The following table contains calculated ionisation energy and mean nearest-neighbour distance for 6 films that contain silicon. The calculations were done with RPBE in SIESTA.

```
crystal         crystal structure                    film  ionisation energy (eV)  mean nearest-neighbour distance (Å)
Si2Pb(11-20)                 P3m1                   4.2 Å                    4.72                               2.5314
Si2C(100)                    Imm2                   8.0 Å                    5.05                               1.9639
ZrSiO4(110)              I4_1/amd                   9.4 Å                    7.52                               1.7426
Si2Sn3O10(001)                  –  8 Å, Si at the surface                    7.69                               1.8265
SiGeO4(110)                I4_1md                   4.3 Å                    8.44                               1.7725
SiO2(100)                  rutile                   8.4 Å                    8.53                               1.7567
```

In this set, the mean nearest-neighbour distance is largest for Si2Pb(11-20) and smallest for ZrSiO4(110). In general, the mean nearest-neighbour distance is smaller where the ionisation energy is higher, though not in every case. For SiGeO4(110) and ZrSiO4(110), the trend is reversed: SiGeO4(110) has the higher ionisation energy of the two (8.44 eV and 7.52 eV), but the mean nearest-neighbour distance of SiGeO4(110) (1.7725 Å) is larger than that of ZrSiO4(110) (1.7426 Å).